Calculated maximum gap near the Fermi level, maximum atomic spin moment and distance to the site's neighbours of point defects in crystals that contain gallium

Listed below are 10 point defects in crystals that contain gallium with their maximum gap near the Fermi level, maximum atomic spin moment and distance to the site's neighbours. These are calculated values, obtained with r2SCAN in the unnamed code.

```
crystal,crystal structure,defect,max. gap near the Fermi level (eV),max. spin moment of an atom (μB),mean distance to neighbours (Å)
Ga2Te3,I4_1md,"Sb-doped, cell of 30 atoms",0.5,0.372,2.64
GaSb,zinc blende,"Zr-doped, cell of 32 atoms",0.5,0.512,2.82
MnGa2Se4,I-4,10% Ge,0.8,4.435,2.53
Ga2TeSe2,I4_1md,"Bi-doped, cell of 30 atoms",0.9,0.363,2.72
Al2GaInN4,Cm,"C-doped, cell of 32 atoms",1.3,0.331,2.01
GaInSe2,–,"Zn-doped, sheet, cell of 32 atoms",1.6,0.080,2.49
Ga3InO6,Cm,"N-doped, cell of 30 atoms",2.2,0.657,1.96
AlGaO3,R32,"Hg-doped, cell of 40 atoms",3.3,0.185,2.22
NbGaO4,C2/m,"Sn-doped, cell of 36 atoms",3.7,0.217,2.05
GaF3,R-3c,"Cd-doped, cell of 32 atoms",5.5,0.196,2.11
```

There is a general tendency for the maximum gap near the Fermi level to be smaller where the distance to the site's neighbours is larger. For Hg-doped AlGaO3 and C-doped Al2GaInN4 the tendency is reversed. The distance to the site's neighbours is 2.22 Å for Hg-doped AlGaO3 and 2.01 Å for C-doped Al2GaInN4, while the maximum gap near the Fermi level is 3.3 eV and 1.3 eV, so that the maximum gap near the Fermi level of Hg-doped AlGaO3 is larger despite its larger distance to the site's neighbours. The mean distance to the site's neighbours is 2.08 Å for the 3 crystals that contain oxygen, against 2.47 Å for the rest.